### Calculated maximum atomic spin moment and formation energy of crystals of space group C2/m

The table below contains 13 crystals of space group C2/m, together with their maximum atomic spin moment and formation energy as calculated in VASP 6.6.1 with PBE+U. The column of mean atomic mass requires no calculation, as it is determined by the formula.

```
crystal	max. spin moment of an atom (μB)	formation energy (eV/atom)	mean atomic mass (u)
K2Mn2O3F2	3.98	-2.22	30.5
Li2Mn3AsO8	3.87	-2.06	27.3
KTi2FeF11	3.80	-3.40	26.6
V4Cr2O11	3.19	-2.22	28.5
Na2Ti7Mn2O19	3.06	-2.99	26.5
Na3Co3TeO8	3.02	-1.63	33.4
Rb2Cr2Sb2O7	2.81	-1.89	48.5
KLiCoO2	2.58	-1.63	27.4
Cs4Rb2Co2O5	2.52	-1.37	69.3
Lu2NiSi4O12	1.82	-3.31	37.5
VCo2Ag3O6	1.82	-1.27	49.0
Ni2WMoO8	1.80	-1.85	43.8
Ti3VIn2O9	1.03	-2.77	37.9
```

The table shows a tendency for the maximum atomic spin moment to be smaller in crystals whose mean atomic mass is higher. One exception concerns K2Mn2O3F2 and Na2Ti7Mn2O19. The mean atomic mass is higher for K2Mn2O3F2 (30.5 u) than for Na2Ti7Mn2O19 (26.5 u), while the maximum atomic spin moment of K2Mn2O3F2, at 3.98 μB, is larger than that of Na2Ti7Mn2O19, at 3.06 μB. A further exception is Cs4Rb2Co2O5. Its mean atomic mass of 69.3 u is higher than the 37.9 u of Ti3VIn2O9, yet its maximum atomic spin moment, 2.52 μB, is larger than that of Ti3VIn2O9 (1.03 μB). The maximum atomic spin moment is largest for K2Mn2O3F2, at 3.98 μB, and smallest for Ti3VIn2O9, at 1.03 μB. For Li2Mn3AsO8 and KLiCoO2, the mean atomic mass is nearly equal (27.3 u and 27.4 u), while the maximum atomic spin moment differs markedly (3.87 μB and 2.58 μB). Among the crystals listed, 3 contain manganese. Their mean maximum atomic spin moment is 3.64 μB, compared with 2.44 μB for the rest.